## Table: effective electron mass, volume per atom and band gap for crystals that contain barium

I calculated the effective electron mass, volume per atom and band gap of 14 crystals that contain barium with PBE in the unnamed plane-wave code. The results are in the table.

| crystal | structure | electron mass (mₑ) | volume per atom (Å³) | band gap (eV) |
|---|---|---|---|---|
| Ba3CaCl4F4 | I4mm | 0.63 | 22.83 | 5.383 |
| BaSrHf2O6 | Fm-3m | 0.49 | 14.60 | 3.695 |
| BaSrZrHfO6 | Pmmm | 0.51 | 14.70 | 3.431 |
| BaSr3Zr4O12 | Im-3m | 0.51 | 14.67 | 3.285 |
| Ba3Zr2HfO9 | P4/mmm | 0.53 | 15.03 | 3.243 |
| Ba4CaZr5O15 | Cmmm | 0.52 | 14.91 | 3.181 |
| Ba2Ti3PbO9 | P3m1 | 1.95 | 13.21 | 2.598 |
| Ba2TaBiO6 | Pmm2 | 1.15 | 18.29 | 2.086 |
| BaSrTi2O6 | I4mm | 0.64 | 12.82 | 1.876 |
| BaSrAg4O4 | C2 | 1.00 | 19.54 | 1.585 |
| BaSrTiPbO6 | Pmm2 | 0.71 | 14.69 | 1.230 |
| BaCaSn2O6 | P4/mmm | 0.17 | 13.97 | 0.935 |
| Ba4Zn3CdSe4O4 | Pm | 0.32 | 23.56 | 0.605 |
| Ba3Zr2S7 | I4/mmm | 0.26 | 27.06 | 0.515 |

Across these crystals, the band gap says little about the volume per atom. The volume per atom is largest for Ba3Zr2S7 (27.06 Å³) and smallest for BaSrTi2O6 (12.82 Å³).